For 8 crystals of space group P4/mmm, the Debye temperature, bulk modulus, volume per atom and formation energy were calculated with BEEF-vdW using VASP. The results are given in the table below.

| crystal | elastic Debye temperature (K) | bulk modulus (GPa) | volume per atom (Å³) | formation energy (eV/atom) |
|---|---|---|---|---|
| In2Rh | 252.60 | 83.54 | 22.3 | -0.274 |
| BaYSe2F | 273.82 | 52.56 | 28.0 | -2.630 |
| In2Co | 282.97 | 81.12 | 20.2 | 0.077 |
| Hf3Pd5 | 260.75 | 151.07 | 17.7 | -0.746 |
| Y2Sc2O | 372.59 | 68.44 | 21.9 | -1.161 |
| TaPt | 317.42 | 237.86 | 16.6 | -0.587 |
| Ca6SiGeO2 | 485.04 | 56.18 | 21.4 | -1.545 |
| TaRh | 318.49 | 232.95 | 16.0 | -0.454 |

- The bulk modulus tended to be lower where the volume per atom was larger, with some exceptions.
- The trend was broken by In2Rh and Ca6SiGeO2: although the volume per atom was larger for In2Rh (22.3 Å³) than for Ca6SiGeO2 (21.4 Å³), the bulk modulus of In2Rh was higher, at 83.54 GPa against 56.18 GPa.
- Of the crystals in the table, TaPt had the highest bulk modulus (237.86 GPa) and BaYSe2F the lowest bulk modulus (52.56 GPa).